### Crystals of space group P3m1: Fermi velocity, density of states near the Fermi level, density and volume per atom

For 12 crystals of space group P3m1, Fermi velocity, density of states near the Fermi level, density and volume per atom were calculated with PBE in GPAW and are tabulated below.

```
crystal	mean Fermi velocity (×10⁵ m/s)	DOS within 0.2 eV of the Fermi level (states/eV per atom)	density (g/cm³)	volume per atom (Å³)
TaCrCo	2.727	0.9	11.56	13.977
NiRhRu	3.408	1.5	11.10	13.098
CoNiCu	2.977	1.1	8.89	11.275
Al2CuIr	6.430	0.4	8.83	14.554
InCuSnBi	8.301	0.5	8.09	25.984
Hg2PBr	5.954	0.3	7.78	27.321
MnNiPI	3.030	0.5	6.08	18.546
CoCuSe2	3.379	0.9	5.80	20.082
TiNbB	2.572	0.8	5.79	14.479
Cu2AsCl	5.509	0.3	5.11	19.288
NbAlC2	4.152	0.2	4.77	12.516
ZnSiP2	3.365	0.2	3.29	19.615
```

The density is highest for TaCrCo, at 11.56 g/cm³, and lowest for ZnSiP2, at 3.29 g/cm³. Where the density of states near the Fermi level is higher, the density is usually higher too. The trend does not hold for CoCuSe2 and Al2CuIr: with a higher density of states near the Fermi level (0.9 states/eV per atom against 0.4 states/eV per atom), CoCuSe2 has a lower density (5.80 g/cm³ against 8.83 g/cm³). With PBE, volumes usually come out slightly large and densities slightly low compared with measurement.